## Point defects in crystals that contain hafnium: change in volume per atom and maximum gap near the Fermi level

The table lists 10 point defects in crystals that contain hafnium together with their change in volume per atom and maximum gap near the Fermi level, calculated with PBEsol in Quantum ESPRESSO.

| crystal | crystal structure | defect | change in volume (%) | max. gap near the Fermi level (eV) |
|---|---|---|---|---|
| HfO2 | P4_2/nmc | 25% F, −3% biaxial strain in the (001) plane | 2.5 | 3.395 |
| HfTi3O8 | C222 | F-doped, cell of 36 atoms | 0.6 | 2.578 |
| ZrHfO4 | P-4m2 | 12.5% N, −1% biaxial strain in the (001) plane | 0.4 | 2.868 |
| HfTiO4 | P2_12_12 | 12.5% F | 2.8 | 2.988 |
| HfGe3O8 | Cmmm | 6.25% N | 0.8 | 1.063 |
| HfSnO4 | Cmmm | 12.5% F, +3% biaxial strain in the (001) plane | 3.1 | 1.771 |
| BaSr2Hf3O9 | P4/mmm | F-doped, cell of 30 atoms | 0.6 | 3.776 |
| HfSO | P2_13 | F-doped, cell of 24 atoms | 0.7 | 2.662 |
| ZrHf3O8 | Pmm2 | Si-doped, cell of 24 atoms | -1.0 | 4.043 |
| SrHf2PbO6 | I-42m | V-doped, cell of 40 atoms | -2.0 | 1.933 |

The change in volume per atom gives no reliable indication of the maximum gap near the Fermi level in this set. The change in volume per atom ranges from -2.0 % for V-doped SrHf2PbO6 to 3.1 % for HfSnO4 with 12.5% F.